### A table of formation energy, density and mean nearest-neighbour distance for crystals that contain titanium

The table lists the calculated formation energy, density and mean nearest-neighbour distance of 16 crystals that contain titanium, obtained at the PBE level with VASP.

| crystal | structure | formation energy (eV/atom) | density (g/cm³) | mean nearest-neighbour distance (Å) |
|---|---|---|---|---|
| TiNbW2C4 | Pmm2 | −0.16 | 10.612 | 2.1946 |
| Zr3Hf3TiN7 | I4mm | −1.74 | 9.744 | 2.2271 |
| HfTiC2 | Pmmn | −0.90 | 9.102 | 2.2150 |
| Ti3Pd3Si2Ge | P-62m | −0.76 | 7.114 | 2.5320 |
| Zr3TiN4 | Cmmm | −1.72 | 6.782 | 2.2386 |
| Sr2TiPbO6 | I4/m | −2.40 | 6.383 | 2.1246 |
| Ti3PtSi4 | Pm | −0.59 | 6.271 | 2.4798 |
| HfTi3S2O6 | C2/m | −2.49 | 5.118 | 2.0420 |
| TiGeO4 | Pnc2 | −2.30 | 5.090 | 1.8875 |
| TiNbV2O8 | Cmm2 | −2.62 | 4.775 | 1.9181 |
| Cs2BaTiS4 | P-3m1 | −1.15 | 3.967 | 2.9788 |
| Ti3GeAs4O2 | P1 | −0.92 | 3.880 | 2.0979 |
| TiAl2 | I4_1/amd | −0.44 | 3.535 | 2.7356 |
| ZrTiS4 | Cmmm | −1.28 | 3.418 | 2.4580 |
| MgTiB2O6 | R-3 | −2.69 | 3.359 | 1.5230 |
| Ti2SnO6 | C2 | −2.46 | 2.886 | 1.8359 |

No crystal in the table exceeded the formation energy of TiNbW2C4, which came to −0.16 eV/atom, and none fell below the −2.69 eV/atom of MgTiB2O6. Crystals with a larger mean nearest-neighbour distance mostly had a higher formation energy as well.

A counterexample came from Cs2BaTiS4 and TiNbW2C4: with 2.9788 Å the mean nearest-neighbour distance of Cs2BaTiS4 was larger than the 2.1946 Å of TiNbW2C4, but its formation energy of −1.15 eV/atom was lower than −0.16 eV/atom. The mean formation energy was −2.27 eV/atom for the 7 crystals that contain oxygen and −0.97 eV/atom for the remainder. TiNbW2C4 and Zr3Hf3TiN7 matched closely in mean nearest-neighbour distance, with 2.1946 Å and 2.2271 Å, while their formation energies of −0.16 eV/atom and −1.74 eV/atom were clearly apart.

The calculations left open whether all of these crystals could be made. A few existed only as predictions on paper.